Listed below are 9 point defects in crystals that contain oxygen together with their change in volume per atom, distance to the site's neighbours and maximum atomic spin moment, as obtained from calculations with r2SCAN in VASP.

```json
[
  {"crystal": "SiGeN2O", "crystal structure": "P2_1", "defect": "25% As", "change in volume (%)": 4.29, "mean distance to neighbours (Å)": 2.34, "max. spin moment of an atom (μB)": 0.40},
  {"crystal": "ScIn3O6", "crystal structure": "R3", "defect": "Ca-doped, cell of 40 atoms", "change in volume (%)": 1.56, "mean distance to neighbours (Å)": 2.31, "max. spin moment of an atom (μB)": 0.08},
  {"crystal": "Sr2SnO4", "crystal structure": "Cmce", "defect": "Bi-doped, cell of 28 atoms", "change in volume (%)": 3.83, "mean distance to neighbours (Å)": 2.20, "max. spin moment of an atom (μB)": 0.18},
  {"crystal": "Mg2Sn3O8", "crystal structure": "P6_3mc", "defect": "Li-doped, cell of 26 atoms", "change in volume (%)": 0.42, "mean distance to neighbours (Å)": 2.19, "max. spin moment of an atom (μB)": 0.10},
  {"crystal": "MgZnO2", "crystal structure": "Cm", "defect": "12.5% Ni", "change in volume (%)": -0.16, "mean distance to neighbours (Å)": 1.98, "max. spin moment of an atom (μB)": 1.68},
  {"crystal": "VMnCuO4", "crystal structure": "Cmcm", "defect": "Sn-doped, cell of 28 atoms", "change in volume (%)": 1.95, "mean distance to neighbours (Å)": 1.96, "max. spin moment of an atom (μB)": 4.42},
  {"crystal": "EuTiO3", "crystal structure": "I4/mcm", "defect": "16.7% N", "change in volume (%)": -0.52, "mean distance to neighbours (Å)": 1.93, "max. spin moment of an atom (μB)": 6.23},
  {"crystal": "WO3", "crystal structure": "P4/nmm", "defect": "25% Fe", "change in volume (%)": -3.64, "mean distance to neighbours (Å)": 1.82, "max. spin moment of an atom (μB)": 1.97},
  {"crystal": "B6O", "crystal structure": "R-3m", "defect": "12.5% N", "change in volume (%)": 0.22, "mean distance to neighbours (Å)": 1.48, "max. spin moment of an atom (μB)": 0.41}
]
```

The maximum atomic spin moment and the distance to the site's neighbours show a broad tendency to run in opposite directions. Crystals with a larger maximum atomic spin moment mostly have a smaller distance to the site's neighbours. Against this tendency, Sn-doped VMnCuO4 has a larger maximum atomic spin moment than B6O with 12.5% N (4.42 μB and 0.41 μB) but a larger distance to the site's neighbours (1.96 Å and 1.48 Å). SiGeN2O with 25% As and Li-doped Mg2Sn3O8 also depart from the tendency. The maximum atomic spin moment of SiGeN2O with 25% As is larger (0.40 μB compared with 0.10 μB), but its distance to the site's neighbours is larger, at 2.34 Å against 2.19 Å for Li-doped Mg2Sn3O8. Among the entries, EuTiO3 with 16.7% N has the largest maximum atomic spin moment, at 6.23 μB, and Ca-doped ScIn3O6 has the smallest maximum atomic spin moment, at 0.08 μB.